Summary of computed effective electron mass and volume per atom for crystals that contain cadmium

For 8 crystals that contain cadmium, the effective electron mass and volume per atom were calculated with PBE using Quantum ESPRESSO 7.5. The results are given in the table below.

```
crystal              electron mass (mₑ)  volume per atom (Å³)
CdPb3F8 (Pm-3m)                   1.630                  16.8
SrLi8CdB4O12 (P2/m)               0.733                  10.6
Mg2Zn2CdO5 (Cm)                   0.221                  13.1
Cd4SiSnO8 (F-43m)                 0.187                  13.3
MgZn2CdO4 (Pm)                    0.170                  13.4
Mg2Cd3SeS4 (R3m)                  0.169                  25.6
MnCdS2 (Pmn2_1)                   0.105                  24.0
Cd2SeS (R3m)                      0.075                  28.0
```

Among these crystals, the effective electron mass reached its maximum of 1.630 mₑ for CdPb3F8 and its minimum of 0.075 mₑ for Cd2SeS. In most cases, a larger volume per atom was accompanied by a smaller effective electron mass.

An exception was CdPb3F8, whose volume per atom of 16.8 Å³ exceeded the 13.1 Å³ of Mg2Zn2CdO5, while its effective electron mass of 1.630 mₑ was larger than the 0.221 mₑ of Mg2Zn2CdO5. The mean effective electron mass was 0.116 mₑ among the 3 crystals that contain sulfur and 0.588 mₑ among those that did not.